# Table of defect formation energy, maximum shift of a host atom and outward shift of the neighbours for point defects in crystals that contain arsenic

Below are the calculated defect formation energy, maximum shift of a host atom and outward shift of the neighbours of 14 point defects in crystals that contain arsenic. All values come from PET-MAD-S 1.6+D3(BJ) calculations in UPET.

```json
[
  {"crystal": "Si3As4", "crystal structure": "P-43m", "defect": "As vacancy, cell of 27 atoms", "defect formation energy (eV)": 2.48, "max. shift of a host atom (Å)": 1.4, "mean outward shift of neighbours (Å)": -0.51},
  {"crystal": "AlGa3SbAs3", "crystal structure": "Pm", "defect": "Al vacancy, cell of 31 atoms", "defect formation energy (eV)": 3.17, "max. shift of a host atom (Å)": 0.6, "mean outward shift of neighbours (Å)": -0.27},
  {"crystal": "AlIn6As7", "crystal structure": "Cm", "defect": "As vacancy (site 5 of 7), cell of 27 atoms", "defect formation energy (eV)": 2.56, "max. shift of a host atom (Å)": 0.6, "mean outward shift of neighbours (Å)": -0.20},
  {"crystal": "Ga2In4As3P3", "crystal structure": "Cm", "defect": "In vacancy (site 1 of 4), cell of 23 atoms", "defect formation energy (eV)": 4.19, "max. shift of a host atom (Å)": 0.4, "mean outward shift of neighbours (Å)": -0.18},
  {"crystal": "Al2Ga2As3P", "crystal structure": "P-4m2", "defect": "Ga vacancy, +0.5% biaxial strain in the (001) plane, cell of 31 atoms", "defect formation energy (eV)": 3.91, "max. shift of a host atom (Å)": 0.2, "mean outward shift of neighbours (Å)": -0.16},
  {"crystal": "NaScZn4As4", "crystal structure": "P2/m", "defect": "Zn vacancy (7-fold site), cell of 29 atoms", "defect formation energy (eV)": 1.79, "max. shift of a host atom (Å)": 0.2, "mean outward shift of neighbours (Å)": -0.11},
  {"crystal": "AlGa7As6P2", "crystal structure": "R3", "defect": "Al-on-Ga antisite (site 2 of 3), cell of 32 atoms", "defect formation energy (eV)": -0.29, "max. shift of a host atom (Å)": 0.0, "mean outward shift of neighbours (Å)": 0.00},
  {"crystal": "Al2Ga4As3P3", "crystal structure": "P1", "defect": "Ga-on-Al antisite (next to 1 As and 3 P), cell of 36 atoms", "defect formation energy (eV)": 0.38, "max. shift of a host atom (Å)": 0.0, "mean outward shift of neighbours (Å)": 0.00},
  {"crystal": "Al4SbAs2P", "crystal structure": "P-42m", "defect": "As-on-P antisite, cell of 64 atoms", "defect formation energy (eV)": 0.12, "max. shift of a host atom (Å)": 0.1, "mean outward shift of neighbours (Å)": 0.06},
  {"crystal": "SrAgAs", "crystal structure": "P6_3/mmc", "defect": "As-on-Ag antisite, cell of 24 atoms", "defect formation energy (eV)": 0.80, "max. shift of a host atom (Å)": 0.1, "mean outward shift of neighbours (Å)": 0.08},
  {"crystal": "Ga7Sb4As3", "crystal structure": "Cm", "defect": "As-on-Ga antisite (site 1 of 7), cell of 28 atoms", "defect formation energy (eV)": 1.77, "max. shift of a host atom (Å)": 0.1, "mean outward shift of neighbours (Å)": 0.09},
  {"crystal": "AgAsS2", "crystal structure": "R-3", "defect": "S-on-As antisite, cell of 24 atoms", "defect formation energy (eV)": 1.36, "max. shift of a host atom (Å)": 0.5, "mean outward shift of neighbours (Å)": 0.11},
  {"crystal": "AlGaIn2SbAs3", "crystal structure": "Pm", "defect": "Sb-on-Al antisite, cell of 32 atoms", "defect formation energy (eV)": 2.44, "max. shift of a host atom (Å)": 0.3, "mean outward shift of neighbours (Å)": 0.23},
  {"crystal": "SrCaAsI", "crystal structure": "Pmm2", "defect": "Ca vacancy, cell of 31 atoms", "defect formation energy (eV)": 2.45, "max. shift of a host atom (Å)": 2.4, "mean outward shift of neighbours (Å)": 2.42}
]
```

In general, the defect formation energy is higher where the maximum shift of a host atom is larger. The Ca vacancy in SrCaAsI does not follow this tendency: its maximum shift of a host atom is larger than that of the In vacancy in Ga2In4As3P3 (2.4 Å compared with 0.4 Å), yet its defect formation energy is lower (2.45 eV compared with 4.19 eV). In this set, the Al-on-Ga antisite in AlGa7As6P2 has the lowest defect formation energy, −0.29 eV, and the In vacancy in Ga2In4As3P3 the highest, 4.19 eV. Energies of the neutral defects are referenced to the pure elements, with which atoms are exchanged.